Table of maximum zone-centre phonon frequency without LO shift and minimum optical phonon frequency for a set of crystals that contain germanium

This table brings together the maximum zone-centre phonon frequency without LO shift and minimum optical phonon frequency of 11 crystals that contain germanium. The numbers come from calculations with PBEsol in GPAW. Unlike the other columns, the mean atomic mass is taken straight from the formula.

\begin{tabular}{lrrrr}
\hline
crystal & structure & max. phonon at Γ, no LO shift (cm⁻¹) & mean atomic mass (u) & min. optical phonon at Γ (cm⁻¹) \\
\hline
Mg2GeO4 & spinel & 760.8 & 26 & 202 \\
Si3Ge & Pmn2\_1 & 494.0 & 39 & 92 \\
GeSiC2 & P6\_3mc & 887.7 & 31 & 121 \\
GeSnTe2 & R-3m & 142.9 & 112 & -44 \\
TiGeO3 & P4mm & 814.9 & 34 & -108 \\
Pt2SiGe & P4/mmm & 317.9 & 123 & -29 \\
GeO2 & Pbcn & 801.1 & 35 & 194 \\
BaAlGe & P-6m2 & 341.6 & 79 & 56 \\
Si3Ge & Imm2 & 490.2 & 39 & 71 \\
ZnInGe & half-Heusler & 140.5 & 84 & 93 \\
Ti2WGe6 & C222 & 298.2 & 79 & 92 \\
\hline
\end{tabular}

The highest maximum zone-centre phonon frequency without LO shift belongs to GeSiC2 and the lowest maximum zone-centre phonon frequency without LO shift to ZnInGe, with 887.7 cm⁻¹ and 140.5 cm⁻¹ respectively. The mean atomic mass and the maximum zone-centre phonon frequency without LO shift pull in opposite directions. A higher mean atomic mass usually means a lower maximum zone-centre phonon frequency without LO shift. Not every crystal fits, though. TiGeO3 has a mean atomic mass of 34 u against 26 u for Mg2GeO4, but its maximum zone-centre phonon frequency without LO shift, at 814.9 cm⁻¹, is higher than the 760.8 cm⁻¹ of Mg2GeO4. Averaged over the 3 crystals that contain oxygen, the maximum zone-centre phonon frequency without LO shift is 792.3 cm⁻¹. For the others it is 389.1 cm⁻¹.

The table lists the phonon frequencies, with imaginary frequencies written as negative numbers. An imaginary frequency means the structure would not stay in this form.